### Computed lattice parameter a, formation energy and Debye temperature of crystals of space group P3m1 that contain nitrogen

Here we list lattice parameter a, formation energy and Debye temperature for 8 crystals of space group P3m1 that contain nitrogen. The calculations used PET-OMat-S and were run in UPET 0.3.1. The mean atomic mass is not a calculated result. It follows from the formula. Whether a crystal can be made is not shown by these calculations. Some entries are known only in theory.

```
crystal     a (Å)  formation energy (eV/atom)  mean atomic mass (u)  elastic Debye temperature (K)
TiVCrN3    2.9838                       -1.08                 32.14                          750.7
TiTaCrN3   3.0297                       -1.05                 53.81                          547.6
TiNbCrN3   3.0457                       -1.05                 39.13                          666.7
HfWCN      2.9856                       -0.69                 97.09                          542.4
AlB2PN2    2.9942                       -0.63                 17.93                          725.1
Ta2W3MoN6  3.0114                       -0.35                 91.12                          303.6
W4Mo3N7    2.8592                       -0.30                 80.09                          488.3
Co2IN      3.3468                        0.35                 64.69                          254.1
```

In most cases, the formation energy is lower where the Debye temperature is higher. This is a tendency, not a rule. AlB2PN2 is an exception. Its Debye temperature is higher than that of TiTaCrN3 (725.1 K against 547.6 K). Yet its formation energy is higher: -0.63 eV/atom against -1.05 eV/atom. The Debye temperature is highest for TiVCrN3 and lowest for Co2IN. The values are 750.7 K and 254.1 K.